### Table of band gaps for a set of crystals that contain gallium

This report covers 9 crystals that contain gallium. Their band gaps were obtained from N12-SX calculations carried out in VASP and are given in the following table. The structures used here were relaxed beforehand with HSE06. The mean atomic mass is included for reference. It is obtained from the formula and does not depend on the calculations.

\begin{tabular}{lrr}
\hline
crystal & mean atomic mass (u) & band gap (eV) \\
\hline
Zn2GaAgS4 (I-42m) & 55 & 2.77 \\
Zn2GaAgS4 (I-4) & 55 & 2.52 \\
AlGa3Ag4S8 (C2) & 58 & 2.51 \\
Zn2GaAgS4 (Aem2) & 55 & 1.98 \\
Zn2GaAgS4 (Ama2) & 55 & 1.59 \\
AlGa3Ag4Se8 (C2) & 81 & 1.58 \\
AlGa3Ag4Te8 (C2) & 106 & 1.30 \\
ZnGaAgSe3 (Cm) & 80 & 1.06 \\
Ga4CdSb4Se (R3m) & 96 & 0.77 \\
\hline
\end{tabular}

Where the band gap is larger, the mean atomic mass is usually lower. One departure from the trend concerns AlGa3Ag4S8 and Zn2GaAgS4 (Ama2). With a band gap of 2.51 eV, AlGa3Ag4S8 lies above Zn2GaAgS4 (Ama2) at 1.59 eV, but its mean atomic mass, 58 u, is higher than that of Zn2GaAgS4 (Ama2), 55 u.

A distinction can be drawn between the 5 crystals that contain sulfur, with a mean band gap of 2.27 eV, and the rest, with 1.18 eV. Zn2GaAgS4 (Ama2) and AlGa3Ag4Se8 have nearly the same band gap (1.59 eV and 1.58 eV) but clearly different values of mean atomic mass (55 u and 81 u).

It remains outside the scope of such calculations to show whether all these crystals can be made, and some are known only on paper.